### Crystals that contain aluminium: calculated formation energy, mean nearest-neighbour distance and density

For each of 7 crystals that contain aluminium, the formation energy, mean nearest-neighbour distance and density were calculated using PBE as implemented in GPAW 26.7.0, and the results are collected in the following table.

| crystal | structure | formation energy (eV/atom) | mean nearest-neighbour distance (Å) | density (g/cm³) |
|---|---|---|---|---|
| NbAl4C4 | P-3m1 | -0.215 | 2.0226 | 3.99 |
| Al4As3P | Pm-3m | -0.231 | 2.6269 | 4.16 |
| Al3In | P6_3/mmc | 0.162 | 2.8872 | 4.17 |
| Cs2LiAlI6 | P4/mmm | -1.184 | 3.0564 | 4.20 |
| Sc4AlCu3 | Im-3m | -0.316 | 2.8590 | 4.59 |
| SrZrAl2O6 | Imm2 | -2.998 | 1.9766 | 5.12 |
| Al2Mo | I4/mmm | -0.096 | 2.6940 | 5.36 |

Across the table, the mean nearest-neighbour distance is largest for Cs2LiAlI6 (3.0564 Å) and smallest for SrZrAl2O6 (1.9766 Å). The data do not reveal any clear connection between the formation energy and the mean nearest-neighbour distance. Volumes obtained with PBE tend to be somewhat larger than measured values, so the corresponding densities are slightly underestimated.